**Crystals of two elements compared by elastic constant C12, mean nearest-neighbour distance and elastic constant C44**

The table lists elastic constant C12, mean nearest-neighbour distance and elastic constant C44 for 14 crystals of two elements. All values were calculated with PET-OMAD-S in UPET 0.3.1.

```
crystal   structure  C12 (GPa)  mean nearest-neighbour distance (Å)  C44 (GPa)
Ge2C          Fd-3m       24.3                                 2.17       63.8
Si7C           P3m1       59.8                                 2.18       50.7
HfBe5        P6/mmm       85.1                                 2.23      149.5
InC       rock salt       99.4                                 2.39       83.4
TiS         WC type       66.1                                 2.45      142.6
Ni3Ge    Cu3Au type      160.9                                 2.49      112.0
TaNi3        I4/mmm      191.4                                 2.54      131.6
CaSi2      I4_1/amd       22.8                                 2.55       39.4
PtSe      rock salt       76.9                                 2.61        8.4
TaAs      rock salt       80.7                                 2.61       12.2
CdAg      CsCl type       89.8                                 2.86       53.2
Al3Sn      P6_3/mmc       59.2                                 2.91        4.9
Zn3Sb    Cu3Au type       78.6                                 2.94        1.3
Ca3Bi2        P-3m1       28.4                                 3.20       20.9
```

Look at elastic constant C44 and mean nearest-neighbour distance side by side. A higher elastic constant C44 usually comes with a smaller mean nearest-neighbour distance. TaNi3 goes against this. Its elastic constant C44 is higher than that of Si7C, 131.6 GPa against 50.7 GPa. Yet its mean nearest-neighbour distance is larger: 2.54 Å against 2.18 Å. Ca3Bi2 has the largest mean nearest-neighbour distance in the table, at 3.20 Å. Ge2C has the smallest mean nearest-neighbour distance, at 2.17 Å.